Below are 14 crystals of two elements with their minimum direct gaps, as calculated in FLEUR with revPBE. The crystal structures had been relaxed with PBEsol before these calculations. The mean atomic mass in the table comes straight from the formula, not from the calculations.

```json
[
  {"crystal": "FeAs2 (Pnnm)", "mean atomic mass (u)": 69, "minimum direct gap (eV)": 0.51},
  {"crystal": "SiGe (zinc blende)", "mean atomic mass (u)": 50, "minimum direct gap (eV)": 1.67},
  {"crystal": "PbSe (rock salt)", "mean atomic mass (u)": 143, "minimum direct gap (eV)": 0.32},
  {"crystal": "ZrO2 (P4_2/nmc)", "mean atomic mass (u)": 41, "minimum direct gap (eV)": 4.18},
  {"crystal": "PbTe (P6_3/mmc)", "mean atomic mass (u)": 167, "minimum direct gap (eV)": 1.12},
  {"crystal": "GaP (zinc blende)", "mean atomic mass (u)": 50, "minimum direct gap (eV)": 2.00},
  {"crystal": "GaP (wurtzite)", "mean atomic mass (u)": 50, "minimum direct gap (eV)": 1.46},
  {"crystal": "LiF (rock salt)", "mean atomic mass (u)": 13, "minimum direct gap (eV)": 9.42},
  {"crystal": "ZnO (wurtzite)", "mean atomic mass (u)": 41, "minimum direct gap (eV)": 0.89},
  {"crystal": "GaN (wurtzite)", "mean atomic mass (u)": 42, "minimum direct gap (eV)": 1.99},
  {"crystal": "CdS (NiAs type)", "mean atomic mass (u)": 72, "minimum direct gap (eV)": 0.86},
  {"crystal": "LiI (rock salt)", "mean atomic mass (u)": 67, "minimum direct gap (eV)": 4.64},
  {"crystal": "MgO (rock salt)", "mean atomic mass (u)": 20, "minimum direct gap (eV)": 4.83},
  {"crystal": "SiC3 (P-4m2)", "mean atomic mass (u)": 16, "minimum direct gap (eV)": 1.77}
]
```

There is a rough trend that the mean atomic mass is lower where the minimum direct gap is larger. LiI and ZnO go the other way. Although the minimum direct gap of LiI (4.64 eV) is larger than that of ZnO (0.89 eV), the mean atomic mass of LiI (67 u) is higher than that of ZnO (41 u). Of all crystals in the table, LiF has the largest minimum direct gap (9.42 eV) and PbSe the smallest minimum direct gap (0.32 eV).